Here the density of states near the Fermi level and maximum shift of a host atom of 18 point defects in crystals that contain carbon are shown. Each value was calculated in GPAW 26.7.0, with PBEsol as the method.

\begin{tabular}{lrrrr}
\hline
crystal & crystal structure & defect & DOS within 0.4 eV of the Fermi level (states/eV per atom) & max. shift of a host atom (Å) \\
\hline
Si5Ge2C3 & Imm2 & Si vacancy (site 2 of 3), cell of 29 atoms & 0.132 & 1.903 \\
Si3GeSnC3 & P3m1 & Sn-on-Ge antisite, cell of 32 atoms & 0.145 & 0.496 \\
Si4Ge4SnC & Cm & Si vacancy (site 3 of 4), cell of 29 atoms & 0.154 & 1.826 \\
SnGeSiC & P3m1 & Si interstitial, cell of 37 atoms & 0.162 & 0.298 \\
Si2GeC & Pmm2 & C vacancy (site 3 of 3), cell of 31 atoms & 0.189 & 0.330 \\
Si3Ge2C & P3m1 & F interstitial, cell of 25 atoms & 0.194 & 1.034 \\
Si3GeC2 & P3m1 & Si interstitial, cell of 25 atoms & 0.198 & 2.288 \\
Ge3C & P6\_3mc & Cu interstitial, cell of 33 atoms & 0.210 & 0.483 \\
Si5Ge4Sn3C4 & P3m1 & Sn vacancy (next to 3 C), cell of 47 atoms & 0.216 & 2.400 \\
HfNbC2 & P4/mmm & Hf-on-Nb antisite, cell of 32 atoms & 0.266 & 0.029 \\
Ta2C & CdI2 type & H interstitial, cell of 28 atoms & 0.271 & 0.071 \\
Ge2PbC3 & P3m1 & Ge vacancy (site 2 of 2), cell of 23 atoms & 0.273 & 0.305 \\
Ta2NbC3 & P-3m1 & Nb vacancy, cell of 23 atoms & 0.282 & 0.102 \\
ZrTa2C3 & P-3m1 & C vacancy (next to 3 Ta and 3 Zr), cell of 23 atoms & 0.310 & 0.072 \\
CrMoC2 & P6\_3/mmc & Mo-on-Cr antisite, cell of 32 atoms & 0.370 & 0.059 \\
TaNbMo2C2 & P3m1 & B interstitial, cell of 25 atoms & 0.408 & 0.096 \\
Ti3NbSi2C2 & Pmm2 & Si-on-Nb antisite, cell of 32 atoms & 0.568 & 0.280 \\
Ti3AlC & Pm-3m & Al vacancy, cell of 34 atoms & 0.722 & 0.071 \\
\hline
\end{tabular}

For the Sn vacancy in Si5Ge4Sn3C4, the maximum shift of a host atom is largest in the table, at 2.400 Å. For the Hf-on-Nb antisite in HfNbC2, it is smallest, at 0.029 Å. As a rule, crystals with a larger maximum shift of a host atom are seen to have a lower density of states near the Fermi level, although there are exceptions. The trend does not hold everywhere. Compared with the Hf-on-Nb antisite in HfNbC2, the Si-on-Nb antisite in Ti3NbSi2C2 has a larger maximum shift of a host atom (0.280 Å against 0.029 Å), but its density of states near the Fermi level is higher (0.568 states/eV per atom against 0.266 states/eV per atom). A mean maximum shift of a host atom of 1.206 Å is found for the 9 crystals that contain silicon, and one of 0.143 Å for all the others.